### Calculated maximum gap near the Fermi level and defect formation energy for point defects in crystals that contain silicon

The following table gives the maximum gap near the Fermi level and defect formation energy for 10 point defects in crystals that contain silicon. These values come from PBEsol calculations carried out in VASP 6.6.1.

```json
[
  {"crystal": "NaAlSi2O6", "crystal structure": "C2/c", "defect": "Si vacancy, cell of 39 atoms", "max. gap near the Fermi level (eV)": 4.06, "defect formation energy (eV)": 15.348},
  {"crystal": "Li2SiO3", "crystal structure": "Cmc2_1", "defect": "Li-on-Si antisite, cell of 36 atoms", "max. gap near the Fermi level (eV)": 4.80, "defect formation energy (eV)": 10.120},
  {"crystal": "ZrSi3O8", "crystal structure": "P3", "defect": "O vacancy (site 4 of 4), cell of 35 atoms", "max. gap near the Fermi level (eV)": 3.35, "defect formation energy (eV)": 5.938},
  {"crystal": "Mg3ZnSi4N8", "crystal structure": "P1", "defect": "N interstitial, cell of 33 atoms", "max. gap near the Fermi level (eV)": 1.73, "defect formation energy (eV)": 4.266},
  {"crystal": "Zr2SiGeO8", "crystal structure": "I-4", "defect": "O vacancy (next to 1 Ge), cell of 23 atoms", "max. gap near the Fermi level (eV)": 2.75, "defect formation energy (eV)": 3.948},
  {"crystal": "Si3Ge", "crystal structure": "R3m", "defect": "Si vacancy (next to 3 Ge and 1 Si), cell of 27 atoms", "max. gap near the Fermi level (eV)": 0.27, "defect formation energy (eV)": 2.948},
  {"crystal": "SiO2", "crystal structure": "P3_221", "defect": "O vacancy, cell of 26 atoms", "max. gap near the Fermi level (eV)": 5.52, "defect formation energy (eV)": 1.051},
  {"crystal": "ZnSiAs2", "crystal structure": "I-42d", "defect": "Zn-on-Si antisite, −1% biaxial strain in the (001) plane, cell of 32 atoms", "max. gap near the Fermi level (eV)": 0.93, "defect formation energy (eV)": 0.909},
  {"crystal": "Y2SiGeO7", "crystal structure": "Cm", "defect": "Si-on-Ge antisite, cell of 55 atoms", "max. gap near the Fermi level (eV)": 4.49, "defect formation energy (eV)": -3.483},
  {"crystal": "Si2CO6", "crystal structure": "C2", "defect": "Si-on-C antisite, cell of 36 atoms", "max. gap near the Fermi level (eV)": 6.06, "defect formation energy (eV)": -5.049}
]
```

The maximum gap near the Fermi level is largest for the Si-on-C antisite in Si2CO6 (6.06 eV) and smallest for the Si vacancy in Si3Ge (0.27 eV). Ordering the crystals by maximum gap near the Fermi level does not produce a recognizable trend in the defect formation energy. Separating the 7 crystals that contain oxygen from the rest gives a mean maximum gap near the Fermi level of 4.43 eV for this group and 0.98 eV for the remainder. Energies are given for neutral defects, with the pure elements as the source and sink of exchanged atoms.